# Crystals that contain molybdenum: calculated volume per atom and density

Calculated values of the volume per atom and density are reported for 13 crystals that contain molybdenum. SIESTA was used throughout, with WC as the method.

| crystal | volume per atom (Å³) | density (g/cm³) |
|---|---|---|
| HfMoN2 (P-6) | 11.5 | 10.90 |
| Ti2CuMo (P4/mmm) | 14.8 | 7.15 |
| TaMo7N8 (P3m1) | 10.0 | 9.96 |
| CrMo7N8 (P3m1) | 9.8 | 8.89 |
| WMoO5 (I4mm) | 17.6 | 4.86 |
| ZrTiMo4N6 (P3m1) | 10.2 | 8.24 |
| NbW2MoC4 (Pmm2) | 10.6 | 11.83 |
| MoP (P6_3/mmc) | 14.3 | 7.35 |
| NbMo3N4 (P2/m) | 10.1 | 8.97 |
| MoSi2 (P6_222) | 13.4 | 6.29 |
| CrW2MoC4 (Pmm2) | 9.9 | 11.87 |
| VMoSi2C4 (P3m1) | 11.2 | 4.65 |
| ZrNb2MoN4 (P2/m) | 10.9 | 8.20 |

On the whole, crystals with a larger volume per atom are found to have a lower density. This tendency does not hold for HfMoN2 and ZrTiMo4N6. Although HfMoN2 has the larger volume per atom of the two (11.5 Å³ against 10.2 Å³), its density, 10.90 g/cm³, is higher than that of ZrTiMo4N6, 8.24 g/cm³.

The higher density of HfMoN2 compared with ZrTiMo4N6 arises entirely from the heavier atoms of HfMoN2, whose mean atomic mass is 75.6 u against 50.6 u. The larger volume per atom of HfMoN2 is outweighed by this difference in mass, as the density equals the mean atomic mass over the volume per atom. An additional counterexample is provided by NbW2MoC4 relative to CrMo7N8. The larger volume per atom is found for NbW2MoC4 (10.6 Å³, as opposed to 9.8 Å³), while the density of NbW2MoC4, at 11.83 g/cm³, is higher than that of CrMo7N8 at 8.89 g/cm³. The greater density of NbW2MoC4 relative to CrMo7N8 is caused by the mean atomic mass alone: 75.6 u for NbW2MoC4 against 52.2 u for CrMo7N8. This more than offsets the larger volume per atom of NbW2MoC4, given that the density is obtained by dividing the mean atomic mass by the volume per atom.